Computed change in volume per atom and gap between filled and empty levels for a set of point defects in crystals that contain niobium

Calculations with r2SCAN in the unnamed plane-wave code provide the change in volume per atom and gap between filled and empty levels of 14 point defects in crystals that contain niobium, which are set out in the table below.

| crystal | crystal structure | defect | change in volume (%) | gap between filled and empty levels (eV) |
|---|---|---|---|---|
| LiNbO3 | R3c | H-doped, cell of 40 atoms | 0.21 | 0.000 |
| Li2NbBiO6 | R3 | Pb-doped, cell of 70 atoms | 2.47 | 0.000 |
| Nb2FePtSn2 | I-42d | P-doped, cell of 24 atoms | -1.89 | 0.000 |
| TaNbP2 | Imm2 | 20% Ti | -0.20 | 0.000 |
| Nb2O5 | Pbam | W-doped, cell of 28 atoms | 0.46 | 0.000 |
| TaNbN2 | Cmc2_1 | Hf-doped, cell of 32 atoms | 0.59 | 0.000 |
| TaNb2VO10 | Amm2 | 12.5% Ti | 0.00 | 0.118 |
| Ca2Nb2O7 | Fd-3m | Na-doped, cell of 44 atoms | 0.05 | 0.262 |
| Ta3NbN4O4 | Cm | 12.5% C | 0.96 | 0.463 |
| NbSbO4 | Pna2_1 | 12.5% Sn | -0.04 | 0.808 |
| K2NbSbO6 | Pmm2 | Na-doped, cell of 40 atoms | -0.52 | 1.442 |
| NbVO5 | Cm | Ta-doped, cell of 28 atoms | -0.39 | 2.079 |
| Ca2NbBiO6 | Amm2 | Pb-doped, cell of 40 atoms | -0.65 | 3.447 |
| NbAlO4 | C2/m | 16.7% Ga | 0.98 | 4.033 |

No clear relation between the gap between filled and empty levels and the change in volume per atom emerges from these results.